Listed in the table are the formation energy, elastic constant C11 and elastic constant C33 of 8 crystals of space group P3m1, computed with PET-OMat-S+D3(BJ) using the UPET code. The mean atomic mass, by contrast, is not a result of the calculations. It can be found from the formula.

| crystal | formation energy (eV/atom) | mean atomic mass (u) | C11 (GPa) | C33 (GPa) |
|---|---|---|---|---|
| BiSbSe2 | -0.295 | 122 | 71 | 43.28 |
| Ca2SbI | -1.325 | 82 | 44 | 54.92 |
| Be2SbI | 0.100 | 67 | 90 | 33.76 |
| Zr2SeS3 | -1.589 | 60 | 125 | 50.65 |
| Be2AsI | -0.150 | 55 | 120 | 32.06 |
| Be3HgSeS3 | -0.719 | 50 | 126 | 194.33 |
| Be2PI | -0.250 | 44 | 136 | 46.83 |
| Al4GaInP6 | -0.469 | 40 | 147 | 162.63 |

The elastic constant C11 runs against the mean atomic mass here. In most pairs of crystals, the one with the higher mean atomic mass has the lower elastic constant C11. Not every pair follows this pattern. Compare BiSbSe2 and Ca2SbI: BiSbSe2 has the higher mean atomic mass, 122 u to 82 u, and still its elastic constant C11, 71 GPa, is higher than the 44 GPa of Ca2SbI. The elastic constant C11 ranges from 44 GPa for Ca2SbI up to 147 GPa for Al4GaInP6.